### Shear modulus, mean nearest-neighbour distance, longitudinal speed of sound and bulk modulus of crystals of three elements

For each of 10 crystals of three elements, we calculated the shear modulus, mean nearest-neighbour distance, longitudinal speed of sound and bulk modulus with PET-MAD-S 1.6, using UPET 0.3.1.

```json
[
  {"crystal": "CsPbI3", "structure": "Pnma", "shear modulus (GPa)": 6.7, "mean nearest-neighbour distance (Å)": 3.337, "longitudinal speed of sound (km/s)": 2.059, "bulk modulus (GPa)": 13.13},
  {"crystal": "MgHgSe2", "structure": "P-4m2", "shear modulus (GPa)": 15.6, "mean nearest-neighbour distance (Å)": 2.606, "longitudinal speed of sound (km/s)": 3.439, "bulk modulus (GPa)": 46.41},
  {"crystal": "In4Se3S", "structure": "Pm-3m", "shear modulus (GPa)": 22.5, "mean nearest-neighbour distance (Å)": 2.907, "longitudinal speed of sound (km/s)": 3.698, "bulk modulus (GPa)": 54.08},
  {"crystal": "KNaAu4", "structure": "P6_3mc", "shear modulus (GPa)": 24.8, "mean nearest-neighbour distance (Å)": 2.962, "longitudinal speed of sound (km/s)": 3.060, "bulk modulus (GPa)": 68.62},
  {"crystal": "CaBeS4", "structure": "P2_1/c", "shear modulus (GPa)": 25.6, "mean nearest-neighbour distance (Å)": 2.259, "longitudinal speed of sound (km/s)": 6.155, "bulk modulus (GPa)": 65.52},
  {"crystal": "GaCuTe2", "structure": "I4_1/amd", "shear modulus (GPa)": 29.3, "mean nearest-neighbour distance (Å)": 2.771, "longitudinal speed of sound (km/s)": 3.761, "bulk modulus (GPa)": 61.29},
  {"crystal": "Si4GeSn", "structure": "C222_1", "shear modulus (GPa)": 44.7, "mean nearest-neighbour distance (Å)": 2.423, "longitudinal speed of sound (km/s)": 6.034, "bulk modulus (GPa)": 74.67},
  {"crystal": "YNi2Si2", "structure": "I4/mmm", "shear modulus (GPa)": 72.9, "mean nearest-neighbour distance (Å)": 2.436, "longitudinal speed of sound (km/s)": 6.251, "bulk modulus (GPa)": 133.27},
  {"crystal": "TaNb5P6", "structure": "Cm", "shear modulus (GPa)": 98.4, "mean nearest-neighbour distance (Å)": 2.539, "longitudinal speed of sound (km/s)": 6.452, "bulk modulus (GPa)": 169.25},
  {"crystal": "Nb4AsN3", "structure": "C2", "shear modulus (GPa)": 138.9, "mean nearest-neighbour distance (Å)": 2.277, "longitudinal speed of sound (km/s)": 7.329, "bulk modulus (GPa)": 244.70}
]
```

Of all the crystals in the table, Nb4AsN3 has the highest bulk modulus (244.70 GPa) and CsPbI3 has the lowest bulk modulus (13.13 GPa). Crystals with a higher shear modulus tend to have a higher bulk modulus as well, though not without exceptions. The trend has exceptions. GaCuTe2 has a higher shear modulus than KNaAu4 (29.3 GPa against 24.8 GPa), yet its bulk modulus, 61.29 GPa, is lower than that of KNaAu4, 68.62 GPa.